# Calculated mean nearest-neighbour distance and minimum direct gap of crystals of three elements

We calculated the mean nearest-neighbour distance and minimum direct gap of 8 crystals of three elements with PBEsol. The calculations were run in CP2K. The results are in the table.

```
crystal,mean nearest-neighbour distance (Å),minimum direct gap (eV)
AlGa3O6 (R3),1.9188,3.2
Hf3TiO8 (C222),1.9965,3.1
HfTiO4 (P-4m2),1.9731,2.4
MgSiP2 (I-42d),2.3347,1.5
KCoO2 (R-3m),2.1095,1.0
SrZn2P2 (P-3m1),2.5622,0.8
Pb5TeSe4 (C2/m),3.0974,0.2
TlBiS2 (R-3m),2.9210,0.2
```

The 4 crystals that contain oxygen have a mean minimum direct gap of 2.4 eV. For the rest, the mean is 0.7 eV. In most cases, a larger mean nearest-neighbour distance goes with a smaller minimum direct gap. There may be exceptions. Compare Hf3TiO8 with HfTiO4. The mean nearest-neighbour distance is larger for Hf3TiO8 (1.9965 Å) than for HfTiO4 (1.9731 Å). But the minimum direct gap of Hf3TiO8 (3.1 eV) is larger than that of HfTiO4 (2.4 eV).